### Band gap, transverse speed of sound and volume per atom of crystals that contain aluminium

The table below holds 9 crystals that contain aluminium. Its columns give the band gap, transverse speed of sound and volume per atom. The values come from calculations with LDA in VASP.

<table>
<tr><th>crystal</th><th>structure</th><th>band gap (eV)</th><th>transverse speed of sound (km/s)</th><th>volume per atom (Å³)</th></tr>
<tr><td>AlCuO2</td><td>R-3m</td><td>2.156</td><td>4.081</td><td>9.66</td></tr>
<tr><td>Sc2AlN3</td><td>P-3m1</td><td>0.188</td><td>6.154</td><td>10.00</td></tr>
<tr><td>TaAlPb2O6</td><td>P4/mmm</td><td>1.296</td><td>3.406</td><td>11.90</td></tr>
<tr><td>V3Al3N8</td><td>P-6</td><td>0.000</td><td>3.590</td><td>12.17</td></tr>
<tr><td>Li2AlPd</td><td>F-43m</td><td>0.000</td><td>2.787</td><td>13.34</td></tr>
<tr><td>AlPd</td><td>CsCl type</td><td>0.000</td><td>2.687</td><td>13.79</td></tr>
<tr><td>LiAlAg2</td><td>Heusler</td><td>0.000</td><td>2.368</td><td>14.66</td></tr>
<tr><td>Al3In3As5P</td><td>P3m1</td><td>0.510</td><td>2.697</td><td>24.46</td></tr>
<tr><td>AlGaIn2As4</td><td>Pmm2</td><td>0.282</td><td>2.558</td><td>24.76</td></tr>
</table>

Sc2AlN3 has the highest transverse speed of sound here, 6.154 km/s. LiAlAg2 has the lowest, 2.368 km/s. Crystals with a higher transverse speed of sound mostly have a smaller volume per atom. This is a tendency, not a strict rule. One exception is Sc2AlN3 against AlCuO2. Sc2AlN3 has the higher transverse speed of sound (6.154 km/s against 4.081 km/s). Yet its volume per atom is larger: 10.00 Å³ against 9.66 Å³. For AlPd and Al3In3As5P, the transverse speed of sound nearly matches, at 2.687 km/s and 2.697 km/s. The volume per atom clearly does not, at 13.79 Å³ and 24.46 Å³.